## Films that contain gallium: electron affinity and minimum direct gap

The table below holds electron affinity and minimum direct gap for 7 films that contain gallium. All values were calculated with revPBE+D3(BJ) using GPAW 26.7.0. Structures relaxed beforehand with PBE.

| crystal | crystal structure | film | electron affinity (eV) | minimum direct gap (eV) |
|---|---|---|---|---|
| GaAlP2(11-20) | P3m1 | 5.8 Å | 4.4 | 1.502 |
| GaCuPCl(11-20) | R3m | 3.9 Å | 3.0 | 2.341 |
| Ga3AlN4(11-20) | P3m1 | 8.0 Å | 3.7 | 1.873 |
| GaN(10-10) | wurtzite | 11.2 Å | 4.0 | 1.615 |
| AlGa5P6(010) | Cm | 17.5 Å | 4.1 | 1.573 |
| Ga2AsN(11-20) | R3m | 7.3 Å | 4.3 | 0.602 |
| GaInAsP(11-20) | R3m | 4.1 Å | 3.5 | 1.929 |

The largest minimum direct gap belongs to GaCuPCl(11-20) (2.341 eV) and the smallest to Ga2AsN(11-20) (0.602 eV). Crystals with a larger minimum direct gap mostly have a smaller electron affinity. GaAlP2(11-20) and Ga2AsN(11-20) go against the trend. Minimum direct gap: 1.502 eV and 0.602 eV. Electron affinity: 4.4 eV and 4.3 eV, so the electron affinity of GaAlP2(11-20) is larger. The 4 crystals that contain phosphorus average 1.836 eV in minimum direct gap. The others average 1.363 eV.